Here are 10 crystals that contain niobium with their formation energy, mean nearest-neighbour distance and density, all calculated with LDA in SIESTA.

```
crystal             formation energy (eV/atom)  mean nearest-neighbour distance (Å)  density (g/cm³)
BaNaNb2O6 (P4/mmm)                      -3.239                                 2.16            5.781
ZrHfNbMoO8 (P2)                         -3.208                                 2.01            6.154
Ti2NbWO8 (Pm)                           -3.094                                 1.94            6.503
ScNbPb2O6 (Pmm2)                        -2.703                                 2.05            8.152
Ti2NbMoS8 (P-6m2)                       -1.344                                 2.41            4.262
Nb2WMoS8 (Cm)                           -1.211                                 2.41            5.688
Nb4TeSe4S3 (Cm)                         -0.988                                 2.52            6.003
Ta3NbS10 (Pm)                           -0.845                                 2.33            4.838
NbGe2Sb (R3m)                            0.100                                 2.63            7.409
LiNb (CsCl type)                         0.660                                 2.66            5.738
```

LiNb has the highest formation energy in the table, 0.660 eV/atom, and BaNaNb2O6 the lowest, -3.239 eV/atom. Crystals with a larger mean nearest-neighbour distance mostly have a higher formation energy as well, though not without exception. Compare BaNaNb2O6 with Ti2NbWO8. The mean nearest-neighbour distance is 2.16 Å for BaNaNb2O6 and 1.94 Å for Ti2NbWO8. The formation energy is -3.239 eV/atom and -3.094 eV/atom. So BaNaNb2O6 has the larger mean nearest-neighbour distance and yet the lower formation energy. The crystals that contain oxygen (4 of them) have a mean formation energy of -3.061 eV/atom, the others one of -0.605 eV/atom.